Here we turn to 9 films with (110) faces that contain nickel. Their net spin moment per atom, mean nearest-neighbour distance, work function and density of states near the Fermi level, as calculated with PBEsol in VASP 6.6.1, are listed in the table that follows.

\begin{tabular}{lrrrrrr}
\hline
crystal & crystal structure & film & net moment per atom (μB) & mean nearest-neighbour distance (Å) & work function (eV) & DOS within 0.2 eV of the Fermi level (states/eV per atom) \\
\hline
Fe4Ni(110) & I4/m & 8.8 Å & 2.32 & 2.4016 & 4.160 & 1.149 \\
MnCoNi2B2(110) & Fmm2 & 5.4 Å & 0.62 & 2.0101 & 4.577 & 0.741 \\
MnAlNi2(110) & Heusler & 4.0 Å & 1.10 & 2.4130 & 4.601 & 0.688 \\
Ni(110) & fcc & 6.1 Å & 0.67 & 2.3660 & 4.649 & 1.749 \\
FeNi3B2(110) & Fmm2 & 3.6 Å & 0.51 & 1.9361 & 4.664 & 0.858 \\
Fe2NiSi(110) & F-43m & 3.9 Å & 1.22 & 2.3641 & 4.860 & 0.790 \\
FeNi2(110) & Pmmm & 6.0 Å & 1.37 & 2.4276 & 5.069 & 1.094 \\
FeNi5(110) & Pmmm & 4.0 Å & 0.99 & 2.3894 & 5.130 & 1.422 \\
FeCoNiPt(110) & Pmm2 & 8.4 Å & 1.40 & 2.4721 & 5.214 & 1.040 \\
\hline
\end{tabular}

In most cases, a crystal with a larger mean nearest-neighbour distance also has a larger net spin moment per atom, though this should be read as a tendency rather than a strict rule. Looking closely, FeNi2(110) and Fe4Ni(110) do not fit the pattern. The mean nearest-neighbour distance is 2.4276 Å for FeNi2(110) and 2.4016 Å for Fe4Ni(110), while the net spin moment per atom is 1.37 μB for FeNi2(110) and 2.32 μB for Fe4Ni(110), so the net spin moment per atom of FeNi2(110) is smaller. Although the mean nearest-neighbour distance of Fe4Ni(110), 2.4016 Å, is close to that of MnAlNi2(110), 2.4130 Å, the net spin moment per atom of the two is clearly different: 2.32 μB against 1.10 μB. The mean nearest-neighbour distance is largest for FeCoNiPt(110), where it reaches 2.4721 Å, and smallest for FeNi3B2(110), where it comes to 1.9361 Å.